For 11 crystals that contain magnesium I ran PBE calculations in Quantum ESPRESSO 7.5. The table shows the resulting effective hole mass, volume per atom and band gap.

```
crystal           structure  hole mass (mₑ)  volume per atom (Å³)  band gap (eV)
MgTe            zinc blende           0.417                34.470           2.33
MgMnTe2              Pmn2_1           0.339                33.328           0.63
MgCd3Se4               Amm2           0.248                29.096           0.86
SrMgTeSe                R3m           0.412                28.780           1.79
MgZnPbS3               Imm2           0.333                20.823           0.70
Mg5ZnS6                Cmmm           0.567                17.657           1.35
Mg2GeSnO4                Pm           1.165                15.596           1.74
MgTlH3     cubic perovskite           0.416                13.172           0.93
MgZn3CdO5                Cm           0.506                13.088           0.76
MgCN2                  R-3m           1.229                11.202           3.76
Li2MgC2O6               R-3           4.768                 9.742           4.60
```

As a rough trend, the entries with a larger effective hole mass have a smaller volume per atom. It doesn't hold for every pair. For MgTe I get an effective hole mass of 0.417 mₑ and a volume per atom of 34.470 Å³, for MgZnPbS3 an effective hole mass of 0.333 mₑ and a volume per atom of 20.823 Å³, so MgTe has the larger effective hole mass but its volume per atom is larger.

Measured band gaps are usually larger than those from PBE. Whether all of these crystals can be made is not something these calculations show. Some of them exist only on paper.